Results for volume per atom and formation energy of crystals that contain magnesium

Below, 9 crystals that contain magnesium are listed together with their volume per atom and formation energy, which were obtained from PBEsol calculations in VASP 6.6.1. No conclusion can be drawn from such calculations as to whether each of these crystals can be made, and some have been described only on paper.

```
crystal	structure	volume per atom (Å³)	formation energy (eV/atom)
Mg2InTlI8	Cmmm	38.20	-0.88
MgAg2SnTe4	Aem2	32.68	-0.26
MgScSe2I	P2/m	27.17	-1.13
Mg2ZnCdSeS3	Amm2	23.01	-0.99
MgCuSb	half-Heusler	19.54	-0.29
MgAl2S4	spinel	18.69	-1.23
Mg3Zn2S5	I4/mmm	16.76	-1.10
RbKLa2Mg4O8	I4/mmm	14.89	-2.47
CaMgW2O8	I-4	11.83	-2.53
```

Where the formation energy is higher, the volume per atom is mostly larger too. Against the trend, a higher formation energy is found for MgCuSb than for MgScSe2I (-0.29 eV/atom and -1.13 eV/atom), whereas the volume per atom of MgCuSb is smaller: 19.54 Å³, compared with 27.17 Å³. The lowest formation energy was calculated for CaMgW2O8 and the highest for MgAg2SnTe4, with values of -2.53 eV/atom and -0.26 eV/atom respectively.